### A table of effective electron mass and mean nearest-neighbour distance for crystals of four elements

This table covers 12 crystals of four elements. The effective electron mass and mean nearest-neighbour distance shown for each were computed with PBE, and the runs were done in VASP 6.6.1.

```json
[
  {"crystal": "Sr2HfPbO6 (P4/m)", "electron mass (mₑ)": 0.3, "mean nearest-neighbour distance (Å)": 2.2038},
  {"crystal": "Ba3Hf2SnO9 (P-3m1)", "electron mass (mₑ)": 0.5, "mean nearest-neighbour distance (Å)": 2.2635},
  {"crystal": "LaLu2YO6 (P-3m1)", "electron mass (mₑ)": 0.4, "mean nearest-neighbour distance (Å)": 2.2237},
  {"crystal": "LaMgScO4 (I4mm)", "electron mass (mₑ)": 0.7, "mean nearest-neighbour distance (Å)": 1.9864},
  {"crystal": "Li2H2SO (Pm)", "electron mass (mₑ)": 0.5, "mean nearest-neighbour distance (Å)": 1.4208},
  {"crystal": "Mg6Zn3CdO10 (Pm)", "electron mass (mₑ)": 0.3, "mean nearest-neighbour distance (Å)": 2.1342},
  {"crystal": "Cs2NaAuCl6 (I4/mmm)", "electron mass (mₑ)": 1.8, "mean nearest-neighbour distance (Å)": 2.6848},
  {"crystal": "Zr2SiGeO8 (Imm2)", "electron mass (mₑ)": 0.5, "mean nearest-neighbour distance (Å)": 1.8753},
  {"crystal": "LuYIn2O6 (I-42m)", "electron mass (mₑ)": 0.3, "mean nearest-neighbour distance (Å)": 2.1541},
  {"crystal": "ZrHfGe2O8 (C2/m)", "electron mass (mₑ)": 0.3, "mean nearest-neighbour distance (Å)": 1.9612},
  {"crystal": "HfSi2SnO8 (P-1)", "electron mass (mₑ)": 0.4, "mean nearest-neighbour distance (Å)": 1.8355},
  {"crystal": "CsRbAu2Se2 (Amm2)", "electron mass (mₑ)": 0.5, "mean nearest-neighbour distance (Å)": 2.8312}
]
```

Across the table, the mean nearest-neighbour distance does not follow the effective electron mass in any obvious way. The mean nearest-neighbour distance spans from 1.4208 Å for Li2H2SO to 2.8312 Å for CsRbAu2Se2.